For 9 crystals that contain thallium, the volume per atom and density were calculated with MACE-MPA-0 using MACE 0.3.16. The results are collected in the following table. The mean atomic mass listed in the table is not a result of the calculations but follows directly from the chemical formula.

| crystal | volume per atom (Å³) | mean atomic mass (u) | density (g/cm³) |
|---|---|---|---|
| TlNi2Se2 (I4/mmm) | 20.209 | 96 | 7.9 |
| YTlS2 (R-3m) | 26.642 | 89 | 5.6 |
| Tl2SnAs2S6 (P-3) | 27.240 | 79 | 4.8 |
| GaTlSe2 (I222) | 27.603 | 108 | 6.5 |
| VTl3Se2S2 (Fmm2) | 28.505 | 111 | 6.5 |
| CsTlO (C2/m) | 29.490 | 118 | 6.6 |
| Na2LiTlTe3 (P4/mmm) | 34.981 | 91 | 4.3 |
| Tl2TeI6 (Fm-3m) | 44.747 | 144 | 5.4 |
| CsTlI3 (cubic perovskite) | 50.414 | 144 | 4.7 |

In general, the mean atomic mass is higher where the volume per atom is larger, with some exceptions. One departure from the trend concerns Tl2SnAs2S6 and TlNi2Se2. With a volume per atom of 27.240 Å³, Tl2SnAs2S6 lies above TlNi2Se2 at 20.209 Å³, but its mean atomic mass, 79 u, is lower than that of TlNi2Se2, 96 u. Among the crystals in the table, 3 contain selenium. Their mean volume per atom is 25.439 Å³, while that of the rest is 35.586 Å³. It should be borne in mind that these calculations do not show whether every crystal listed can be made. Some are known only as hypothetical structures.